This table holds calculated values of the maximum atomic spin moment and density of states near the Fermi level for 15 crystals of three elements. All calculations used vdW-DF2 and were run in SIESTA. The geometries used here come from an earlier relaxation with PBEsol.

```
crystal,max. spin moment of an atom (μB),DOS within 0.2 eV of the Fermi level (states/eV per atom)
LaRu3Pb2 (P6/mmm),0.115,1.122
Co3Sn2S2 (R-3m),0.333,0.450
CoNiB (Ima2),0.378,1.031
VW3N4 (P3m1),0.463,0.691
VSi3C4 (P3m1),0.673,0.236
Co3Cu3Sn2 (Amm2),0.972,0.901
CoNiRu (P2_1/m),1.099,1.438
Co3Ni2Ru (P3m1),1.659,1.139
KVS2 (R3m),2.024,1.038
KVSe2 (R3m),2.159,1.049
KVTe2 (R3m),2.345,0.945
Fe2CoNi (Pmmm),2.570,0.945
BaMn2Si2 (I4/mmm),2.752,0.678
MnAuSb (P4/nmm),3.596,0.490
BaMn2Sn2 (I4/mmm),3.791,0.368
```

The maximum atomic spin moment ranges from 0.115 μB for LaRu3Pb2 to 3.791 μB for BaMn2Sn2. Sorting by the maximum atomic spin moment does not put the density of states near the Fermi level in any recognisable order here. If we take only the 3 crystals that contain manganese, the mean maximum atomic spin moment is 3.380 μB, compared with 1.232 μB for the remaining ones.